For each of 8 boron-doped crystals, the change in volume per atom and substitution energy were calculated with SevenNet-l3i5 in SevenNet and entered in the table below.

| crystal | crystal structure | defect | change in volume (%) | substitution energy (eV) |
|---|---|---|---|---|
| TaNbC2 | P-3m1 | B-doped, cell of 32 atoms | 0.6 | 0.86 |
| ZrHfTiN3 | Imm2 | B-doped, cell of 30 atoms | 1.5 | 2.01 |
| GaP | zinc blende | B-doped, cell of 54 atoms | -2.5 | 1.20 |
| Ti2Nb2CN3 | I4/mmm | B-doped, cell of 32 atoms | 1.0 | 2.02 |
| C | diamond | B-doped, cell of 32 atoms | 0.8 | 1.03 |
| ZrC | P6_3/mmc | B-doped, cell of 32 atoms | 0.9 | 1.53 |
| GeSn2C | Cm | B-doped, cell of 36 atoms | -3.8 | -0.25 |
| HfTa3C4 | Pm-3m | B-doped, cell of 32 atoms | 0.6 | 0.55 |

- On the whole, the substitution energy is higher where the change in volume per atom is larger.
- B-doped TaNbC2 and B-doped GaP do not fit the pattern. With 0.6 %, B-doped TaNbC2 has a larger change in volume per atom than B-doped GaP with -2.5 %, yet the substitution energy of B-doped TaNbC2 (0.86 eV) is lower than that of B-doped GaP (1.20 eV).
- The change in volume per atom ranges from -3.8 % for B-doped GeSn2C to 1.5 % for B-doped ZrHfTiN3.

All defects are taken as neutral, with energies given for exchange of atoms with the pure elements.